Below are 16 crystals that contain oxygen with their volume per atom, band gap and density. All values were calculated with HSE06 using the unnamed code.

\begin{tabular}{lrrrr}
\hline
crystal & structure & volume per atom (Å³) & band gap (eV) & density (g/cm³) \\
\hline
ZrTi5O6 & P-62m & 10.460 & 0.0 & 5.643 \\
BaSr2Fe3O9 & P-3m1 & 11.604 & 0.0 & 5.954 \\
AlWO4 & C2/m & 9.839 & 2.3 & 7.730 \\
Y2SeO2 & I4/mmm & 17.559 & 3.0 & 5.462 \\
Ba3MoO6 & C2/m & 16.738 & 3.4 & 5.992 \\
SnO2 & I4\_1/amd & 13.528 & 3.5 & 6.167 \\
Lu2VBiO8 & I-4 & 12.142 & 3.5 & 8.409 \\
Sr2TiO4 & I4/mmm & 13.501 & 3.6 & 5.044 \\
Ba3SrCaO5 & Cm & 18.888 & 3.7 & 5.448 \\
RbNbO3 & R3m & 13.705 & 4.2 & 5.486 \\
Ga2O3 & R-3c & 9.629 & 4.6 & 6.465 \\
LaLu3Al4O12 & Im-3m & 10.015 & 4.7 & 7.990 \\
LaY3O6 & Cm & 14.213 & 5.5 & 5.860 \\
BaAl2O4 & P6\_322 & 14.909 & 5.6 & 4.062 \\
LaYGa2O6 & R32 & 11.363 & 5.7 & 6.770 \\
MgHfO3 & R-3 & 11.488 & 6.8 & 7.250 \\
\hline
\end{tabular}

Lu2VBiO8 comes out on top for density with 8.409 g/cm³, while BaAl2O4 sits at the bottom with 4.062 g/cm³. There is a general tendency here: the volume per atom is mostly smaller where the density is higher. Ba3MoO6 doesn't follow this tendency: its density is higher than that of Sr2TiO4 (5.992 g/cm³ against 5.044 g/cm³), yet its volume per atom is larger (16.738 Å³ against 13.501 Å³). The mean atomic mass explains why Ba3MoO6 is denser than Sr2TiO4 despite its larger volume per atom: 60 u for Ba3MoO6 against 41 u for Sr2TiO4. With density equal to mean atomic mass over volume per atom, the higher mass wins out over the extra volume. On average, the density is 5.364 g/cm³ for the 4 crystals that contain barium and 6.523 g/cm³ for the rest.